Computed minimum direct gaps for crystals that contain lead

With revTPSS in VASP 6.6.1, the minimum direct gaps were calculated for 9 crystals that contain lead. The table collects the results. All structures were first relaxed with PBEsol, and these relaxed structures were used here. No calculation is needed for the mean atomic mass, which follows from the formula alone.

```
crystal	minimum direct gap (eV)	mean atomic mass (u)
SnPb4Te4Se (R3m)	0.48	154
SnPbTe2 (P4/nmm)	0.30	145
Pb5SeS4 (Immm)	0.25	124
NaPbI3 (cubic perovskite)	1.29	122
CsPbBr3 (Pnma)	3.12	116
Cd4Pb4SeS7 (Cm)	1.76	99
PbTiO3 (P4mm)	2.30	61
PbTiO3 (cubic perovskite)	1.62	61
Li2SiPbO4 (P3_121)	3.22	39
```

The largest minimum direct gap in the table belongs to Li2SiPbO4, at 3.22 eV, and the smallest to Pb5SeS4, at 0.25 eV. A larger minimum direct gap usually comes with a lower mean atomic mass in this table, with some exceptions. Not every pair follows this. CsPbBr3 has a larger minimum direct gap than PbTiO3 (cubic perovskite), 3.12 eV against 1.62 eV, yet its mean atomic mass is higher: 116 u against 61 u. The 3 crystals that contain oxygen have a mean minimum direct gap of 2.38 eV. For the others, the mean is 1.20 eV.